The table holds calculated maximum shift of a host atom, defect formation energy and outward shift of the neighbours. It covers 7 point defects in crystals that contain sulfur. The method is r2SCAN+D3(BJ), and the program is VASP.

```
crystal    crystal structure                                                      defect  max. shift of a host atom (Å)  defect formation energy (eV)  mean outward shift of neighbours (Å)
Mo4Se5S3                  Cm            Se-on-S antisite (site 1 of 3), cell of 24 atoms                          0.023                         0.461                                 0.022
Zr2HfS6                P-3m1                         Hf-on-Zr antisite, cell of 36 atoms                          0.024                        -0.081                                -0.022
HfTiSe2S2                 Pm  Se-on-S antisite (next to 2 Hf and 1 Ti), cell of 24 atoms                          0.036                         0.506                                 0.027
WMoSe3S                 P3m1                                 W vacancy, cell of 23 atoms                          0.097                         5.041                                -0.016
TiTa2MoS8               Pmm2                  Ta vacancy (site 2 of 2), cell of 23 atoms                          0.108                         5.910                                 0.051
NbW3SeS7                P3m1             S-on-W antisite (site 3 of 3), cell of 36 atoms                          0.114                         5.700                                 0.066
ZrTaS4                  P2/m                                Ta vacancy, cell of 23 atoms                          0.154                         4.521                                 0.095
```

- The maximum shifts of a host atom mostly follow the outward shifts of the neighbours. A crystal with a larger outward shift of the neighbours usually has a larger maximum shift of a host atom.
- Compare the Se-on-S antisite in Mo4Se5S3 with the Hf-on-Zr antisite in Zr2HfS6. The outward shift of the neighbours of the Se-on-S antisite in Mo4Se5S3, 0.022 Å, is larger than the -0.022 Å of the Hf-on-Zr antisite in Zr2HfS6. The maximum shift of a host atom of the Se-on-S antisite in Mo4Se5S3, 0.023 Å, is smaller than the 0.024 Å of the Hf-on-Zr antisite in Zr2HfS6. This goes against the tendency.
- The outward shift of the neighbours ranges from -0.022 Å for the Hf-on-Zr antisite in Zr2HfS6 to 0.095 Å for the Ta vacancy in ZrTaS4.

Each defect energy assumes exchange of atoms with the pure elements. No charged defects are considered.